**Computed mean nearest-neighbour distance and surface energy of films that contain manganese**

The mean nearest-neighbour distance and surface energy of 11 films that contain manganese were calculated with MACE-MPA-0 in MACE 0.3.16 and are listed below.

\begin{tabular}{lrrrr}
\hline
crystal & crystal structure & film & mean nearest-neighbour distance (Å) & surface energy (J/m²) \\
\hline
MnPtTe2(10-10) & P-3m1 & 3.7 Å & 2.777 & 0.27 \\
MnSb(10-10) & NiAs type & 10.3 Å & 2.724 & 0.69 \\
Na2MnCl4(010) & Pbam & 12.0 Å & 2.587 & 0.23 \\
Mn3Ga(0001) & P6\_3/mmc & 6.3 Å & 2.579 & 1.81 \\
Nb2MnSi6(001) & C222 & 6.5 Å & 2.566 & 1.94 \\
CaMnSi(100) & P4/nmm & 7.9 Å & 2.534 & 1.06 \\
TiMnCo2(110) & Heusler & 6.2 Å & 2.473 & 2.01 \\
MnBe2Co(110) & Heusler & 7.4 Å & 2.263 & 2.15 \\
CaMnO3(100) & Pnma & 8.0 Å & 1.976 & 0.94 \\
MnB(001) & Pnma & 8.1 Å & 1.926 & 3.00 \\
MnFeB2(010) & Pmc2\_1 & 12.1 Å & 1.921 & 2.74 \\
\hline
\end{tabular}

Surface energy and mean nearest-neighbour distance mostly run opposite: a higher surface energy usually means a smaller mean nearest-neighbour distance. Counterexample: Nb2MnSi6(001) and CaMnO3(100). Surface energy: 1.94 J/m² and 0.94 J/m². Mean nearest-neighbour distance: 2.566 Å and 1.976 Å. So Nb2MnSi6(001) has the higher surface energy and yet the larger mean nearest-neighbour distance.